Calculated densities of states near the Fermi level of crystals that contain tantalum

The densities of states near the Fermi level of 8 crystals that contain tantalum were calculated with r2SCAN. The program was the unnamed code. The results are in the table. All structures were first relaxed. This was done with rVV10. The mean atomic mass does not come from the calculations. It is found from the formula alone.

```
crystal	structure	DOS within 0.2 eV of the Fermi level (states/eV per atom)	mean atomic mass (u)
TaNiTe2Se2	P-6m2	0.54	109
TaSi2SnC2	P3m1	0.53	63
TaWO4	P-6m2	0.50	71
TaWTe4	P-6m2	0.48	146
TaSnTe4	P2/m	0.45	135
TaWSe4	P-6m2	0.42	113
TaWS4	P-6m2	0.39	82
TaNbPdSe6	Cm	0.13	95
```

The density of states near the Fermi level ranges from 0.13 states/eV per atom for TaNbPdSe6 to 0.54 states/eV per atom for TaNiTe2Se2. In this table, knowing the density of states near the Fermi level does not tell us much about the mean atomic mass. Going down the group in TaWO4 0.50 states/eV per atom, TaWS4 0.39 states/eV per atom, TaWSe4 0.42 states/eV per atom, TaWTe4 0.48 states/eV per atom, the density of states near the Fermi level does not follow a single trend. TaNiTe2Se2 and TaSi2SnC2 are almost alike in density of states near the Fermi level, with 0.54 states/eV per atom and 0.53 states/eV per atom. In mean atomic mass they are clearly apart, with 109 u and 63 u.